# Results for crystals of space group Cm: band gaps

The values in this table were calculated, not taken from elsewhere: band gaps for 10 crystals of space group Cm, from rev-vdW-DF2 runs in VASP. Before these runs, the structures had already been relaxed with PBE. Unlike the other columns, the mean atomic mass came from the formula alone.

| crystal | mean atomic mass (u) | band gap (eV) |
|---|---|---|
| Si13Ge3 | 36.44 | 0.51 |
| YScGa4N6 | 41.40 | 2.52 |
| InAlN2 | 42.45 | 1.11 |
| ScGa3In2N6 | 47.32 | 0.96 |
| Al4GaBAs6 | 53.17 | 0.23 |
| Ge7Sn3 | 86.45 | 0.00 |
| AlGa2In3Sb6 | 103.45 | 0.00 |
| SiSn11 | 111.16 | 0.00 |
| Ge7Pb3 | 113.00 | 0.00 |
| Bi5SbAs6 | 134.68 | 0.00 |

- Crystals with a larger band gap mostly had a lower mean atomic mass.
- InAlN2 and Si13Ge3 did not fit this. The band gap of InAlN2 was larger (1.11 eV against 0.51 eV), but its mean atomic mass was higher, 42.45 u against 36.44 u.
- For the 3 crystals that contain nitrogen, the band gap averaged 1.53 eV, compared with 0.11 eV for the remaining ones.